Band gap and effective electron mass of crystals of three elements

For 10 crystals of three elements, the band gap and effective electron mass below were computed with r2SCAN using VASP. Each structure was first relaxed with PBE.

<table>
<tr><th>crystal</th><th>structure</th><th>band gap (eV)</th><th>electron mass (mₑ)</th></tr>
<tr><td>PbAs2S4</td><td>Pnma</td><td>1.0</td><td>0.28</td></tr>
<tr><td>Mg2Zn3O5</td><td>R-3m</td><td>2.3</td><td>0.28</td></tr>
<tr><td>B2PN</td><td>R3m</td><td>0.5</td><td>0.40</td></tr>
<tr><td>GaBiO4</td><td>P3_121</td><td>1.3</td><td>0.43</td></tr>
<tr><td>Sr2SeO</td><td>R-3m</td><td>2.4</td><td>0.46</td></tr>
<tr><td>Li6CdCl8</td><td>Fm-3m</td><td>4.9</td><td>0.50</td></tr>
<tr><td>LaH3O3</td><td>P6_3/m</td><td>4.2</td><td>0.61</td></tr>
<tr><td>HfSiO4</td><td>Pmc2_1</td><td>5.3</td><td>0.65</td></tr>
<tr><td>HfSiO4</td><td>R-3m</td><td>5.3</td><td>0.65</td></tr>
<tr><td>LuTaO4</td><td>I4_1md</td><td>3.8</td><td>2.58</td></tr>
</table>

The band gap mostly rises with the effective electron mass: a larger effective electron mass tends to come with a larger band gap. LuTaO4 goes against this: its effective electron mass is larger than that of Li6CdCl8 (2.58 mₑ against 0.50 mₑ), yet its band gap is smaller (3.8 eV against 4.9 eV).